### Table of minimum direct gaps for crystals that contain zirconium

The table below lists minimum direct gaps for 17 crystals that contain zirconium, calculated with G0W0@PBE in VASP. Before the calculations, each structure was relaxed with PBE+D3(BJ). Mean atomic mass is taken from the formula and is not an output of the calculations.

| crystal | structure | minimum direct gap (eV) | mean atomic mass (u) |
|---|---|---|---|
| ZrHf2S6 | R-3 | 2.3 | 71.2 |
| ZrIN | Pmmn | 2.6 | 77.4 |
| ZrHf2TiS8 | P2/m | 1.4 | 62.7 |
| ZrPbN2 | P3m1 | 1.6 | 81.6 |
| ZrHfSe2S2 | Cm | 1.2 | 82.0 |
| ZrPtSe2S2 | P2/m | 1.2 | 84.7 |
| Zr2SeS3 | P3m1 | 1.8 | 59.6 |
| ZrS2 | CdI2 type | 2.3 | 51.8 |
| ZrS3 | P2_1/m | 2.1 | 46.9 |
| ZrPtSe2S2 | Pm | 1.3 | 84.7 |
| ZrSnSe2S2 | P3m1 | 1.9 | 72.0 |
| ZrMo2O8 | P-3m1 | 5.0 | 37.4 |
| ZrHf2Se5S | P3m1 | 1.8 | 97.2 |
| SrZrI2O2 | P4mm | 3.5 | 77.4 |
| ZrSnO4 | P-3m1 | 3.7 | 45.7 |
| ZrHfSi2O8 | Amm2 | 4.8 | 37.8 |
| ZrSnSeS3 | P3m1 | 2.0 | 64.2 |

Minimum direct gap generally runs against mean atomic mass: crystals whose mean atomic mass is higher mostly have a smaller minimum direct gap. Compare ZrIN and Zr2SeS3: ZrIN has the higher mean atomic mass (77.4 u, 59.6 u), yet its minimum direct gap of 2.6 eV is larger than that of Zr2SeS3, 1.8 eV. Whether each of these crystals can actually be made is not settled by calculations of this kind. Some of them exist only on paper.